Crystals of space group Pm that contain oxygen: shear modulus and formation energy

We calculated the shear modulus and formation energy of 10 crystals of space group Pm that contain oxygen. The method was SevenNet-0, and the program was SevenNet 0.13.0.

```
crystal        shear modulus (GPa)  formation energy (eV/atom)
Cs2PNO6                          4                      −1.569
MgCuO2                          16                      −1.491
ZnCd2CuO4                       19                      −0.947
Zn2CdSnO4                       21                      −1.230
BaTiSO2                         28                      −2.600
ZnBe3SeO3                       34                      −1.793
Li4MgZnSiGeO8                   41                      −2.267
CaMg7O2F12                      42                      −3.326
Mg6Zn3CdO10                     65                      −2.123
TiSi2SnO8                      122                      −2.414
```

- There is an inverse tendency between formation energy and shear modulus. Crystals with a higher formation energy mostly show a lower shear modulus.
- Compare Mg6Zn3CdO10 with BaTiSO2. The formation energy is −2.123 eV/atom for Mg6Zn3CdO10 and −2.600 eV/atom for BaTiSO2. The shear modulus, however, is 65 GPa for Mg6Zn3CdO10 and 28 GPa for BaTiSO2, so that of Mg6Zn3CdO10 is higher.
- 3 crystals in the table contain cadmium. Their mean formation energy is −1.433 eV/atom. The remaining crystals average −2.209 eV/atom.

The calculations do not establish that each crystal can be made. Some of the crystals exist only on paper.